Each of the 13 crystals that contain arsenic in the table has its Poisson's ratio, transverse speed of sound and volume per atom listed, as calculated with MACE-MPA-0 in MACE.

```
crystal       structure  Poisson's ratio  transverse speed of sound (km/s)  volume per atom (Å³)
MgGeSbAs             P1            0.391                             1.478                28.792
Mg3Si2GeAs6        P31m            0.363                             1.927                25.717
Sr2Pd4SbAs2P       P4mm            0.341                             1.889                20.686
Al3SbAs2           Cmcm            0.322                             2.438                20.015
Fe6Ni2AsP3           Pm            0.319                             2.749                11.265
AlIn2As2P            Cm            0.318                             2.444                26.317
Al4B4Sb5As3        P3m1            0.318                             2.557                21.743
Al3In2As5          Imm2            0.317                             2.490                25.575
Al2AsP             R-3m            0.300                             3.347                17.206
AlAs          rock salt            0.298                             2.877                18.354
AlGa3Sb3As          R3m            0.283                             2.281                28.306
CeAsO            P4/nmm            0.220                             2.893                17.682
Al3AsP2O12           C2            0.065                             3.345                14.255
```

For the volume per atom, the two ends of the table are Fe6Ni2AsP3 at 11.265 Å³ and MgGeSbAs at 28.792 Å³. There is a tendency for the volume per atom to be smaller in crystals whose transverse speed of sound is higher. AlIn2As2P and Sr2Pd4SbAs2P go against this. The transverse speed of sound is 2.444 km/s for AlIn2As2P and 1.889 km/s for Sr2Pd4SbAs2P, while the volume per atom is 26.317 Å³ for AlIn2As2P and 20.686 Å³ for Sr2Pd4SbAs2P, so AlIn2As2P has the larger volume per atom despite its higher transverse speed of sound. Averaged over the 5 crystals that contain phosphorus, the volume per atom is 17.946 Å³, against 23.273 Å³ for the rest.